# Crystals of space group P6_222 compared by elastic constant C11, transverse speed of sound and longitudinal speed of sound

Computed with MACE-MPA-0 (MACE 0.3.16): elastic constant C11, transverse speed of sound and longitudinal speed of sound for 10 crystals of space group P6_222. The mean atomic mass is not a computed result, it follows from the formula.

```
crystal	C11 (GPa)	transverse speed of sound (km/s)	mean atomic mass (u)	longitudinal speed of sound (km/s)
MoPb2	92.3	1.6	170	3.0
MoSn2	141.3	2.3	111	4.2
Mg2Pd	106.3	2.4	52	4.7
CaTeO4	92.2	2.3	39	4.7
VGa2	199.7	2.5	63	5.1
CaSeO4	92.2	3.1	31	5.7
NbSi2	387.2	4.9	50	8.5
CrSi2	365.0	5.2	36	8.8
TiSi2	290.3	5.3	35	8.8
MoSi2	482.2	5.3	51	8.9
```

MoSi2 tops the table in longitudinal speed of sound with 8.9 km/s, while MoPb2 sits at the bottom with 3.0 km/s. The longitudinal speed of sound and the transverse speed of sound tend to move together: higher longitudinal speed of sound, higher transverse speed of sound. Averaged over the 4 crystals that contain silicon, the longitudinal speed of sound is 8.8 km/s, against 4.6 km/s for the rest.